## Calculated longitudinal speed of sound, mean nearest-neighbour distance, elastic constant C33 and minimum optical phonon frequency of crystals that contain thorium

This section collects longitudinal speed of sound, mean nearest-neighbour distance, elastic constant C33 and minimum optical phonon frequency for 7 crystals that contain thorium. All values are my own PBEsol results from VASP.

```
crystal            longitudinal speed of sound (km/s)  mean nearest-neighbour distance (Å)  C33 (GPa)  min. optical phonon at Γ (cm⁻¹)
Th2ZrO6 (P-3m1)                                 6.106                                2.274        312                            -69.7
ThAl8Pd4 (I4/mmm)                               5.853                                2.662        249                             49.7
ThNi2Si2 (I4/mmm)                               5.594                                2.477        247                            104.6
ThAl2 (P6/mmm)                                  5.013                                2.781        102                            149.7
ThCu2 (P6/mmm)                                  3.825                                2.684        122                            127.8
ThZn2 (P6/mmm)                                  3.772                                2.778         88                            109.6
ThCs2F6 (P-62m)                                 3.402                                2.475        117                             39.5
```

I see a general tendency for minimum optical phonon frequency and mean nearest-neighbour distance to increase together. The tendency does not hold for ThNi2Si2 and ThAl8Pd4. Although ThNi2Si2 has the higher minimum optical phonon frequency, 104.6 cm⁻¹ compared with 49.7 cm⁻¹, its mean nearest-neighbour distance of 2.477 Å is smaller than the 2.662 Å of ThAl8Pd4. Of all entries, ThAl2 shows the highest minimum optical phonon frequency (149.7 cm⁻¹) and Th2ZrO6 the lowest (-69.7 cm⁻¹).

I report imaginary phonon frequencies with a minus sign in the table. A structure with such a mode is not stable in this form.